Calculated densities for crystals of space group P4/mmm that contain tellurium

The densities tabulated here were calculated for 16 crystals of space group P4/mmm that contain tellurium. The calculations used PBE and were run in the unnamed code. The column for mean atomic mass follows from each formula alone and is independent of the calculations.

\begin{tabular}{lrr}
\hline
crystal & mean atomic mass (u) & density (g/cm³) \\
\hline
SnTeCl2 & 79 & 3.6 \\
BeCd2Te3 & 103 & 3.9 \\
Ca2TeSe & 72 & 4.0 \\
Mg3Te2O & 57 & 4.3 \\
Na3Te4 & 83 & 4.6 \\
GeSbTe3 & 115 & 5.0 \\
Sn4Te & 120 & 5.3 \\
In4TeS & 103 & 5.5 \\
ZrSnTe4 & 120 & 5.8 \\
CdTe4 & 125 & 6.0 \\
GaBiTe2Se & 123 & 6.3 \\
Te & 128 & 6.5 \\
BBiTe3 & 121 & 6.6 \\
CdTe & 120 & 7.4 \\
HfMoTe5 & 130 & 7.4 \\
Bi2TeO3 & 99 & 8.4 \\
\hline
\end{tabular}

The highest density in the table belongs to Bi2TeO3 (8.4 g/cm³). The lowest density belongs to SnTeCl2 (3.6 g/cm³). Taken as a whole, the table suggests that a higher density usually accompanies a higher mean atomic mass. CdTe4 and Bi2TeO3 illustrate an exception: the mean atomic mass of CdTe4 (125 u) is higher than that of Bi2TeO3 (99 u), but the density of CdTe4 (6.0 g/cm³) is lower than that of Bi2TeO3 (8.4 g/cm³). The less dense crystal is CdTe4, even though its atoms are heavier than those of Bi2TeO3. This is because they take up more space (34.25 Å³ per atom, compared with 19.44 Å³). Splitting the table, the 3 entries that contain bismuth average 7.1 g/cm³ in density, compared with 5.3 g/cm³ for the others.